I ran MACE-MPA-0+D3(BJ) calculations in MACE on 8 crystals that contain indium to get their formation energy and elastic constant C44. The table gives the results.

<table>
<tr><th>crystal</th><th>formation energy (eV/atom)</th><th>C44 (GPa)</th></tr>
<tr><td>Sc4Al2GaInO12 (R3)</td><td>-3.1389</td><td>88</td></tr>
<tr><td>Ba2InSbO6 (P4/mmm)</td><td>-2.3352</td><td>70</td></tr>
<tr><td>ZnIn4CdO8 (F-43m)</td><td>-1.6856</td><td>62</td></tr>
<tr><td>LaScIn2O6 (P-3m1)</td><td>-2.6449</td><td>61</td></tr>
<tr><td>Sc2GaInS6 (P-3m1)</td><td>-1.1510</td><td>23</td></tr>
<tr><td>Al2Ga2InSb5 (R3m)</td><td>-0.0766</td><td>20</td></tr>
<tr><td>NaSrIn3P4 (P-43m)</td><td>-0.2662</td><td>10</td></tr>
<tr><td>InSe (R3m)</td><td>-0.5047</td><td>9</td></tr>
</table>

The highest formation energy here belongs to Al2Ga2InSb5, at -0.0766 eV/atom. At the other end is Sc4Al2GaInO12, with -3.1389 eV/atom. Crystals with a higher elastic constant C44 mostly have a lower formation energy, though not without exceptions.

An exception I find is Al2Ga2InSb5, whose elastic constant C44 (20 GPa) is higher than that of InSe (9 GPa) while its formation energy (-0.0766 eV/atom) is higher than that of InSe (-0.5047 eV/atom). The 4 crystals that contain oxygen have a mean formation energy of -2.4512 eV/atom, the others one of -0.4996 eV/atom.